Calculated density and formation energy of crystals of space group Cmcm that contain silicon

For 15 crystals of space group Cmcm that contain silicon, the density and formation energy were calculated with SevenNet-l3i5, using SevenNet. The results are given in the table below. The mean atomic mass in the table is not a result of the calculations. It follows directly from the formula.

```
crystal,mean atomic mass (u),density (g/cm³),formation energy (eV/atom)
SrSi,58,3.449,-0.468
Al2SiO5,20,3.547,-2.835
TiSi2,35,4.025,-0.579
ZnSi2O5,25,4.231,-2.197
ZrSi2,49,4.838,-0.649
Ti3Co2Si3,43,5.283,-0.840
NbSi2,50,5.413,-0.492
ZrSi,60,5.552,-0.936
Ti2Co2MoSi3,49,6.142,-0.772
TiCo2Mo2Si3,55,6.879,-0.603
Co2Mo3Si3,61,7.748,-0.458
HfSi2,78,7.914,-0.573
HfCo2SiGe,79,9.464,-0.634
Hf3Co2Si3,92,10.059,-0.868
LaRe2SiC,110,11.043,-0.458
```

- At the upper end of the density values is LaRe2SiC, with 11.043 g/cm³. At the lower end is SrSi, with 3.449 g/cm³.
- In most cases, a higher mean atomic mass goes together with a higher density.
- One exception: SrSi has a higher mean atomic mass than Ti3Co2Si3 (58 u against 43 u), while the density of SrSi is lower (3.449 g/cm³ against 5.283 g/cm³).
- Although the atoms of SrSi are heavier than those of Ti3Co2Si3, SrSi is the less dense crystal. Density is the mean atomic mass over the volume per atom, and the volume per atom of SrSi (27.9 Å³) is enough above that of Ti3Co2Si3 (13.6 Å³) to account for the difference.
- For TiSi2 4.025 g/cm³, ZrSi2 4.838 g/cm³, HfSi2 7.914 g/cm³, where a single element moves down its group, the density goes up at each step.
- Taking the 3 crystals that contain hafnium as one group, their mean density is 9.146 g/cm³. The remaining crystals have a mean of 5.679 g/cm³.